Calculated change in volume per atom and maximum gap near the Fermi level of point defects in crystals that contain yttrium

Listed below are 8 point defects in crystals that contain yttrium with their change in volume per atom and maximum gap near the Fermi level, as obtained from PBE calculations in VASP.

| crystal | crystal structure | defect | change in volume (%) | max. gap near the Fermi level (eV) |
|---|---|---|---|---|
| YAlO3 | Imma | Hf-doped, cell of 40 atoms | -0.5 | 4.3 |
| Cs2NaYF6 | Fm-3m | 8.33% S | 8.5 | 3.8 |
| Y2Hf2O7 | Fd-3m | In-doped, cell of 44 atoms | 0.5 | 3.3 |
| Y2Si3N4O3 | P-42_1m | Ge-doped, cell of 48 atoms | 1.0 | 2.8 |
| CsYCdSe3 | Cmcm | 16.7% Al | 0.1 | 2.1 |
| YAlGa4N6 | P3m1 | 5.56% C | 0.6 | 1.4 |
| YSc2In2N5 | R3m | 6.67% C | 0.8 | 1.0 |
| Y3Sc2InN6 | P3m1 | 16.7% Ti | -1.2 | 0.4 |

No clear relation between change in volume per atom and maximum gap near the Fermi level is seen in this table. Splitting the table into the 4 crystals that contain nitrogen and the rest gives a mean maximum gap near the Fermi level of 1.4 eV for the first group and 3.4 eV for the second.